### The formation energy and net spin moment per atom of crystals that contain osmium from calculation

We calculated the formation energy and net spin moment per atom of 12 crystals that contain osmium with PBE in VASP. The table collects the results.

\begin{tabular}{lrr}
\hline
crystal & formation energy (eV/atom) & net moment per atom (μB) \\
\hline
Mn2Os5B4 (Pbam) & -0.060 & 0.707 \\
LaMn2Os2B4 (P4\_2) & -0.407 & 0.303 \\
Fe2NiOsB4 (Pm) & -0.256 & 0.288 \\
MnOs4PC2 (I4/mcm) & 0.373 & 0.265 \\
K2OsI5Br (I4mm) & -0.739 & 0.222 \\
TaOsBi2O8 (I-4) & -1.520 & 0.076 \\
Cs2LiOs2O6 (R-3) & -1.200 & 0.046 \\
Mn2Os5Si4 (Pbam) & -0.062 & 0.000 \\
Nb8MnOs6 (Cmm2) & -0.209 & 0.000 \\
CoOsSi4 (Cmce) & -0.355 & 0.000 \\
V7Os6C8 (P6/m) & 0.252 & 0.000 \\
Co2Os4Mo9 (Cmm2) & 0.021 & 0.000 \\
\hline
\end{tabular}

Averaged over the 3 crystals that contain boron, the net spin moment per atom is 0.433 μB. The remaining crystals average 0.068 μB. For these crystals, formation energy and net spin moment per atom are not clearly related.